**Crystals of space group P4/mbm, volume per atom and formation energy**

The table below lists 15 crystals of space group P4/mbm with their volume per atom and formation energy. All values were calculated with PET-OMAD-S in UPET.

\begin{tabular}{lrr}
\hline
crystal & volume per atom (Å³) & formation energy (eV/atom) \\
\hline
Li2HCl & 13.5 & -0.9014 \\
Zr2TaGe2 & 17.9 & -0.7915 \\
Hf3Ge2 & 18.4 & -0.7739 \\
V3B2 & 9.6 & -0.7720 \\
Ta3B2 & 12.4 & -0.7248 \\
La2InRh2 & 22.7 & -0.7071 \\
Nb3B2 & 12.4 & -0.6928 \\
La2CdRh2 & 22.5 & -0.6402 \\
Zr3Ga2 & 19.4 & -0.5930 \\
LiLa2Rh2 & 22.2 & -0.5636 \\
YB2C2 & 10.0 & -0.5019 \\
ScB2C2 & 8.9 & -0.4151 \\
LaB2C2 & 11.4 & -0.3471 \\
Ta3Be2 & 13.8 & -0.1681 \\
Li2Cd5 & 19.9 & -0.1290 \\
\hline
\end{tabular}

La2InRh2 has the largest volume per atom of all entries (22.7 Å³), while ScB2C2 has the smallest (8.9 Å³). Knowing the volume per atom of a crystal here does not tell you much about its formation energy. Averaged over the 3 crystals that contain rhodium, the volume per atom is 22.5 Å³. For the remaining crystals the mean is 14.0 Å³.